My calculations with PBEsol in Quantum ESPRESSO 7.5 gave the effective hole mass, mean nearest-neighbour distance and density of the 10 crystals of space group Pmn2_1 shown in the table. I added the mean atomic mass for comparison. It is taken from the formula and is not an output of the calculations.

```
crystal     hole mass (mₑ)  mean nearest-neighbour distance (Å)  mean atomic mass (u)  density (g/cm³)
CdPbSe2                0.4                                 2.82                 119.4            7.551
CuAgSb2Se4             1.0                                 2.50                  91.4            6.255
In2SeS                 0.3                                 2.58                  85.2            5.826
CuAgSb2S4              1.8                                 2.37                  67.9            5.308
Al2SbAs                0.3                                 2.51                  62.7            4.026
AlInP2                 0.3                                 2.40                  50.9            3.727
TaVO5                  2.3                                 1.79                  44.6            5.743
KLaC2O6                2.1                                 1.55                  29.8            3.657
SiGeO4                 1.3                                 1.81                  27.5            5.277
SiCN2                  0.5                                 1.53                  17.0            3.163
```

Averaged over the 3 crystals that contain oxygen, the effective hole mass is 1.9 mₑ. For the remaining crystals the average is 0.7 mₑ. Crystals with a larger effective hole mass mostly have a smaller mean nearest-neighbour distance, though this is a tendency and not a strict rule. For CuAgSb2S4 and SiCN2, the relation is reversed. The effective hole mass of CuAgSb2S4 is larger (1.8 mₑ against 0.5 mₑ), but its mean nearest-neighbour distance is larger (2.37 Å against 1.53 Å).